# Summary of surface energy relative to the bulk and H2, band gap and electron affinity for films that contain silicon

Below are 6 films that contain silicon. Their surface energy relative to the bulk and H2, band gap and electron affinity were calculated using PBE as implemented in the unnamed code.

```
crystal       crystal structure              film  surface energy against bulk and H2 (J/m²)  band gap (eV)  electron affinity (eV)
SiC(10-10)               P6_3mc   8.0 Å, H-capped                                      -0.07          2.752                   2.277
SiGe(010)                  Amm2   5.9 Å, H-capped                                       0.21          1.395                   3.290
SiGeSn(010)                  Cm   6.3 Å, H-capped                                       0.28          1.369                   3.395
Si3Ge(11-20)               P3m1  15.6 Å, H-capped                                       0.18          0.910                   3.530
Si3Sn(11-20)                R3m  10.2 Å, H-capped                                       0.08          1.019                   3.596
SiGe6(001)                 C2/m   9.2 Å, H-capped                                       0.27          0.735                   3.652
```

Crystals with a larger electron affinity tend to have a smaller band gap. The tendency does not hold for Si3Sn(11-20) against Si3Ge(11-20): the electron affinity is larger for Si3Sn(11-20) (3.596 eV against 3.530 eV), whereas its band gap is larger (1.019 eV against 0.910 eV).